For 12 crystals of space group P3m1, I calculated the c-axis Drude plasma energy, Fermi velocity, c-axis product of resistivity and mean free path and c-axis phonon-limited resistivity at 300 K with r2SCAN in the unnamed code. The results are in the table below.

| crystal | c-axis Drude plasma energy (eV) | mean Fermi velocity (×10⁵ m/s) | c-axis product of resistivity and mean free path (×10⁻¹⁶ Ω m²) | c-axis phonon-limited resistivity at 300 K (μΩ cm) |
|---|---|---|---|---|
| InAg2Au | 7.44 | 11.53 | 12.792 | 7 |
| InNiAuSn | 5.13 | 7.92 | 15.236 | 20 |
| VMoSiC | 3.46 | 2.62 | 14.038 | 78 |
| AlNiRh | 3.65 | 4.84 | 18.300 | 17 |
| TiVCN | 3.80 | 3.37 | 13.874 | 20 |
| NbVCO | 2.31 | 3.44 | 32.252 | 55 |
| AlNiCu | 7.02 | 5.19 | 8.092 | 6 |
| PtTeSe | 2.57 | 4.51 | 34.687 | 50 |
| WMoSiC | 4.82 | 4.60 | 11.324 | 15 |
| TaVN | 5.63 | 4.72 | 8.969 | 16 |
| ZrWN | 5.50 | 6.30 | 12.112 | 20 |
| AlWMoC | 2.89 | 3.53 | 22.402 | 91 |

Crystals with a higher c-axis Drude plasma energy tend, on the whole, to have a higher Fermi velocity as well. An exception can be seen in TiVCN, whose c-axis Drude plasma energy (3.80 eV) is higher than that of PtTeSe (2.57 eV), while its Fermi velocity (3.37 ×10⁵ m/s) is lower than that of PtTeSe (4.51 ×10⁵ m/s). Averaged over the 5 crystals that contain carbon, the Fermi velocity is 3.51 ×10⁵ m/s. For the remaining crystals it is 6.43 ×10⁵ m/s.

The calculations do not establish that all of these crystals can be made. Some of them have so far been described only on paper.